We ran PBE calculations in VASP for 12 crystals of space group P4/mmm that contain ruthenium. The table shows the resulting minimum optical phonon frequency and basal-plane Drude plasma energy.

| crystal | min. optical phonon at Γ (cm⁻¹) | basal-plane Drude plasma energy (eV) |
|---|---|---|
| TaNb2Ru3 | -80.1 | 5.4 |
| Ru2SiGe | 126.8 | 6.1 |
| TaCu2Ru | 134.1 | 4.8 |
| TaCo2Ru | 134.7 | 4.8 |
| Al2CuRu | 135.3 | 5.7 |
| TaNi2Ru | 136.1 | 3.7 |
| Co2IrRu | 142.9 | 7.4 |
| NiCu2Ru | 149.7 | 4.8 |
| NbAlRu2 | 151.9 | 4.3 |
| NbCo2Ru | 155.1 | 5.0 |
| Al2CoRu | 174.4 | 5.2 |
| NiRu | 175.4 | 7.5 |

Sorted by basal-plane Drude plasma energy, the crystals show no clear pattern in minimum optical phonon frequency. Of the crystals, 4 contain tantalum. Their mean minimum optical phonon frequency is 81.2 cm⁻¹, against 151.4 cm⁻¹ for the others. Negative values in this table mark imaginary phonon frequencies. Where one appears, the structure is not stable in this form.